### Calculated density, band gap and volume per atom across crystals that contain sodium

We calculated the density, band gap and volume per atom of 8 crystals that contain sodium. The method was rSCAN, and the program was VASP. The results fill the table below. The mean atomic mass is simply worked out from the chemical formula, not from the calculations.

\begin{tabular}{lrrrr}
\hline
crystal & density (g/cm³) & mean atomic mass (u) & band gap (eV) & volume per atom (Å³) \\
\hline
Na2Cd3Te4 (P-43m) & 4.8 & 99 & 1.3 & 34.573 \\
NaSnSb (P6\_3mc) & 4.6 & 88 & 0.2 & 31.968 \\
NaPTeSe (P3m1) & 3.4 & 65 & 0.2 & 31.699 \\
NaMgAs (P4/nmm) & 3.0 & 41 & 1.6 & 22.698 \\
NaZnAs (P4/nmm) & 4.5 & 54 & 0.9 & 20.105 \\
NaPbO2 (P4/mmm) & 7.9 & 66 & 0.0 & 13.703 \\
NaScO2 (R-3m) & 3.6 & 25 & 4.5 & 11.609 \\
NaLiTa2O6 (Cmmm) & 7.0 & 49 & 2.8 & 11.597 \\
\hline
\end{tabular}

As a rule, the band gap goes down as the mean atomic mass goes up. It is a tendency, not a law. Not every crystal fits. Na2Cd3Te4 has a higher mean atomic mass than NaPTeSe, 99 u against 65 u. Yet its band gap is larger, 1.3 eV against 0.2 eV. Group the crystals by whether they contain oxygen. The 3 that do have a mean band gap of 2.4 eV. The others have 0.8 eV.